Table of minimum direct gaps for crystals that contain beryllium

The table below gives calculated minimum direct gaps for 17 crystals that contain beryllium, obtained with PBE as implemented in GPAW. Before these calculations, all geometries had been optimised using PBEsol. The mean atomic mass is not a calculated result. It follows directly from the chemical formula.

```
crystal              mean atomic mass (u)  minimum direct gap (eV)
BeF2 (rutile)                        15.7                    8.852
BeF2 (P6_222)                        15.7                    7.963
BeO (P4_2/mnm)                       12.5                    7.293
Li2BeSiO4 (Pc)                       14.4                    6.443
KBe2BO3F2 (R32)                      17.1                    6.288
MgBe3O4 (Pm)                         14.4                    5.610
BeS (wurtzite)                       20.5                    5.494
Be2C (antifluorite)                  10.0                    4.241
BeMoO4 (I-4)                         28.2                    3.986
BeSiN2 (I-42d)                       16.3                    3.560
ZnBeS2 (P-4m2)                       34.6                    3.322
MgBe2P2 (P-3m1)                      20.9                    3.081
MgBeSe2 (P3m1)                       47.8                    2.541
Be3CdO4 (Pm)                         25.4                    1.802
ZnBe3SO3 (Pm)                        21.6                    1.518
Be3Cd4Te6Se (Cm)                     94.4                    1.316
Be4TeO7 (F-43m)                      23.0                    1.159
```

The values of minimum direct gap span from 1.159 eV (Be4TeO7) up to 8.852 eV (BeF2 (rutile)). Crystals with a larger minimum direct gap generally have a lower mean atomic mass, although the pattern is not without exceptions. BeF2 (rutile) and Be2C go against this tendency. The minimum direct gap of BeF2 (rutile) is larger (8.852 eV compared with 4.241 eV), but its mean atomic mass, at 15.7 u, is higher than the 10.0 u of Be2C. Of the crystals in the table, 3 contain fluorine. Their mean minimum direct gap is 7.701 eV, whereas the others average 3.669 eV.